Computed electron affinity, ionisation energy and band gap across sheets that contain selenium

The table lists the electron affinity, ionisation energy and band gap of 11 sheets that contain selenium, calculated with HSE06@PBE in GPAW 26.7.0. Each structure had first been relaxed with PBEsol.

| crystal | electron affinity (eV) | ionisation energy (eV) | band gap (eV) |
|---|---|---|---|
| AlIn2Se3 | 3.644 | 6.40 | 2.8 |
| ZnAl2Se4 | 3.160 | 5.25 | 2.1 |
| As2Se2S | 3.452 | 5.71 | 2.3 |
| HgBiSeS2 | 4.048 | 5.41 | 1.4 |
| Na2SnH6Se6 | 3.188 | 6.06 | 2.9 |
| HfSn3Se3S5 | 5.535 | 6.69 | 1.2 |
| Hf3Se5S | 5.174 | 6.88 | 1.7 |
| Zr3PtSe8 | 4.739 | 5.71 | 1.0 |
| ZrHf2SeS5 | 4.749 | 6.55 | 1.8 |
| In3Se2S | 3.992 | 6.55 | 2.6 |
| BiSb3Te2Se2S2 | 4.298 | 5.36 | 1.1 |

- Where the electron affinity is larger, the band gap is mostly smaller.
- For AlIn2Se3 and ZnAl2Se4 the order is different: AlIn2Se3 has the larger electron affinity (3.644 eV versus 3.160 eV), while its band gap (2.8 eV) is larger than that of ZnAl2Se4 (2.1 eV).
- Of the entries, 3 contain hafnium. Their mean electron affinity is 5.153 eV, compared with 3.815 eV for the others.
- Of all the entries, HfSn3Se3S5 has the largest electron affinity, at 5.535 eV. The smallest electron affinity, 3.160 eV, is found for ZnAl2Se4.